### Computed maximum shift of a host atom, density of states near the Fermi level and defect formation energy for a set of point defects in crystals that contain nitrogen

The following table gives the maximum shift of a host atom, density of states near the Fermi level and defect formation energy of 8 point defects in crystals that contain nitrogen, as calculated in VASP 6.6.1 with PBE.

```
crystal   crystal structure                                                               defect  max. shift of a host atom (Å)  DOS within 0.4 eV of the Fermi level (states/eV per atom)  defect formation energy (eV)
Hf4C3N                Pm-3m                                    Hf interstitial, cell of 33 atoms                            0.5                                                        0.2                        11.500
Ti2CN                  R-3m                                     C interstitial, cell of 29 atoms                            0.6                                                        0.3                         5.479
Ta5NbN6                  Cm                           Ta vacancy (site 2 of 4), cell of 23 atoms                            0.2                                                        0.2                         4.020
Ti4Al2CN              P-3m1                                         Al vacancy, cell of 31 atoms                            0.0                                                        0.6                         3.011
Zr2AlN             P6_3/mmc                                         Al vacancy, cell of 31 atoms                            0.1                                                        0.5                         2.970
GaInAsN                 R3m  N vacancy, −1% biaxial strain in the (0001) plane, cell of 27 atoms                            0.6                                                        0.2                         1.025
TaNbN2                 Pmm2                                  Ta-on-Nb antisite, cell of 32 atoms                            0.0                                                        0.1                         0.057
TaW2N3                P-6m2                            N vacancy (next to 6 W), cell of 23 atoms                            0.1                                                        0.3                        -0.492
```

The highest density of states near the Fermi level in the table belongs to the Al vacancy in Ti4Al2CN (0.6 states/eV per atom), and the lowest belongs to the Ta-on-Nb antisite in TaNbN2 (0.1 states/eV per atom). Knowing the density of states near the Fermi level of a crystal in this table says little about its maximum shift of a host atom. Averaged over the 3 crystals that contain tantalum, the density of states near the Fermi level is 0.2 states/eV per atom, compared with 0.4 states/eV per atom for the rest. For these defects, which are neutral, the energies are based on exchanging atoms with the pure elements.